Crystals of space group Pmn2_1: volume per atom and formation energy

This table holds volume per atom and formation energy for 9 crystals of space group Pmn2_1. The values come from PBEsol calculations run in VASP. The mean atomic mass is fixed by the chemical formula rather than computed.

| crystal | volume per atom (Å³) | mean atomic mass (u) | formation energy (eV/atom) |
|---|---|---|---|
| ScAlN2 | 11.63 | 25.0 | -1.61 |
| FeNiB2 | 7.69 | 34.0 | -0.41 |
| Al2CoCu | 12.23 | 44.1 | -0.34 |
| Fe3NiAsP | 11.26 | 55.4 | -0.38 |
| CoNiGe2 | 12.89 | 65.7 | -0.35 |
| Pd2SiGe | 15.18 | 78.4 | -0.56 |
| In3AsP2 | 26.30 | 80.2 | -0.19 |
| GaInSbAs | 28.20 | 95.3 | -0.14 |
| HfMoN | 13.19 | 96.1 | -0.97 |

In most pairs, the crystal with the higher mean atomic mass also has the larger volume per atom. An exception appears with HfMoN (mean atomic mass 96.1 u, volume per atom 13.19 Å³) and In3AsP2 (mean atomic mass 80.2 u, volume per atom 26.30 Å³): the crystal with the higher mean atomic mass, HfMoN, has the smaller volume per atom. The mean atomic mass hardly differs between GaInSbAs and HfMoN, at 95.3 u and 96.1 u, while the volume per atom is 28.20 Å³ for GaInSbAs and 13.19 Å³ for HfMoN.